### Calculated degree of spin polarisation near the Fermi level and orbital moment of the most magnetic element: crystals that contain iron

This table covers 17 crystals that contain iron. For each crystal it gives degree of spin polarisation near the Fermi level and orbital moment of the most magnetic element, as calculated with PBEsol in VASP 6.6.1.

| crystal | structure | degree of spin polarisation (%) | orbital moment of the most magnetic element (μB) |
|---|---|---|---|
| Mn4FeCo3 | P4/mmm | 80 | 0.0147 |
| FeSi | P6/mmm | 63 | 0.0385 |
| Fe2CoPd | I4/mmm | 62 | 0.0595 |
| FeNi2Pd | P4/mmm | 62 | 0.0590 |
| FeNiAs | P-62m | 61 | 0.0490 |
| FeNi2 | CdI2 type | 51 | 0.0651 |
| MnFe | CsCl type | 51 | 0.0323 |
| YFe2Ge2 | I4/mmm | 49 | 0.0163 |
| Fe6Ge2B | P-62m | 37 | 0.0503 |
| Al3Fe5 | Cmmm | 33 | 0.0255 |
| Ti2MnAl2FePd2 | P-4m2 | 26 | 0.0150 |
| Ga2Fe4Co | R-3m | 20 | 0.0458 |
| Fe6SiSn | R-3m | 16 | 0.0350 |
| Fe6SiPb | R-3m | 14 | 0.0411 |
| AlFe7 | I4/mmm | 13 | 0.0489 |
| Al2Fe4Co | R-3m | 12 | 0.0423 |
| Ti2MnAl2FeNi2 | P-4m2 | 12 | 0.0112 |

The degree of spin polarisation near the Fermi level does not follow the orbital moment of the most magnetic element in any clear way here. Split the table by whether the crystals contain manganese. The 4 that do have a mean orbital moment of the most magnetic element of 0.0183 μB. The others have a mean of 0.0443 μB. Compare FeNiAs and AlFe7. Their orbital moment of the most magnetic element is almost equal: 0.0490 μB and 0.0489 μB. Their degree of spin polarisation near the Fermi level is not: 61 % and 13 %.